Results for crystals that contain sulfur: minimum direct gaps

The table lists minimum direct gaps for 9 crystals that contain sulfur, calculated with LDA in GPAW. The crystal structures come from an earlier relaxation with PBE. The formula alone fixes the mean atomic mass, so no calculation enters that column.

<table>
<tr><th>crystal</th><th>structure</th><th>minimum direct gap (eV)</th><th>mean atomic mass (u)</th></tr>
<tr><td>Li2SO4</td><td>P2_1/c</td><td>5.87</td><td>15.7</td></tr>
<tr><td>ZnSO4</td><td>F-43m</td><td>4.11</td><td>26.9</td></tr>
<tr><td>Mg3Se2S</td><td>P3m1</td><td>2.26</td><td>43.8</td></tr>
<tr><td>GeS2</td><td>I-42d</td><td>2.41</td><td>45.6</td></tr>
<tr><td>SrCuBiS3</td><td>Cmcm</td><td>1.44</td><td>76.1</td></tr>
<tr><td>Cd4SeS3</td><td>Amm2</td><td>0.50</td><td>78.1</td></tr>
<tr><td>Hf4SN4O</td><td>Cm</td><td>3.04</td><td>81.8</td></tr>
<tr><td>GeSnTeS</td><td>R3m</td><td>0.41</td><td>87.8</td></tr>
<tr><td>Zr2Pb2Se5S</td><td>Amm2</td><td>0.20</td><td>102.4</td></tr>
</table>

As a rule, where the minimum direct gap is larger, the mean atomic mass is lower. Compare Hf4SN4O with Mg3Se2S: the minimum direct gap of Hf4SN4O is larger at 3.04 eV (against 2.26 eV), but its mean atomic mass of 81.8 u is higher than the 43.8 u of Mg3Se2S. The mean minimum direct gap is 4.34 eV for the 3 crystals that contain oxygen and 1.20 eV for all others.

Some of these crystals exist only on paper. Whether each can be made lies outside what these calculations show.